Ionisation energy and minimum direct gap of films with (001) faces that contain silicon

The ionisation energy and minimum direct gap shown here for 8 films with (001) faces that contain silicon were obtained by calculation, with LDA as the method and VASP as the program. For the structures themselves we relied on a previous relaxation with PBEsol.

```
crystal       crystal structure              film  ionisation energy (eV)  minimum direct gap (eV)
ZrSiO4(001)              I4_1/a             7.8 Å                     7.7                      4.2
SiO2(001)              P4_12_12             5.3 Å                     8.0                      3.3
Si(001)                 diamond   4.1 Å, H-capped                     5.7                      2.4
Si3GeO8(001)               Immm             9.1 Å                     7.8                      2.2
SiGe(001)                  Pmma  11.1 Å, H-capped                     4.9                      1.0
Si3Ge2(001)                C2/m  16.0 Å, H-capped                     4.8                      0.9
SiGeO4(001)             P-42_1m            11.2 Å                     6.8                      0.9
CaMgSi(001)                Pnma             4.1 Å                     2.8                      0.5
```

The minimum direct gap spans from 0.5 eV for CaMgSi(001) up to 4.2 eV for ZrSiO4(001). On the whole, crystals with a larger minimum direct gap also have a higher ionisation energy, though the pattern is not without exceptions. SiGe(001) does not fit this tendency: its minimum direct gap is larger than that of SiGeO4(001) (1.0 eV against 0.9 eV), yet its ionisation energy is lower (4.9 eV against 6.8 eV).